### Crystals of space group P6_3/mmc: density and mean nearest-neighbour distance

For 13 crystals of space group P6_3/mmc, the density and mean nearest-neighbour distance given below were calculated at the PBEsol level using VASP.

```
crystal   density (g/cm³)  mean nearest-neighbour distance (Å)
YAl3C3               3.94                               2.0959
CuSn3                7.37                               2.7217
Zr2NbC               7.07                               2.4800
SrMg2                2.48                               3.3211
La2In                7.02                               3.2965
LuN                 10.29                               2.2355
ThSi                 6.63                               2.9044
HfMo2N3             11.03                               2.1867
CoPtSi              12.79                               2.4079
Mg4Ga2O7             3.96                               1.9590
CrCoSi               6.96                               2.3387
BaCuSb               6.36                               2.9238
Nb2AsC               8.07                               2.3229
```

Within this set, the mean nearest-neighbour distance shows no consistent dependence on the density. La2In (density 7.02 g/cm³, mean nearest-neighbour distance 3.2965 Å) and CrCoSi (density 6.96 g/cm³, mean nearest-neighbour distance 2.3387 Å) are nearly matched in the first property and distinct in the second.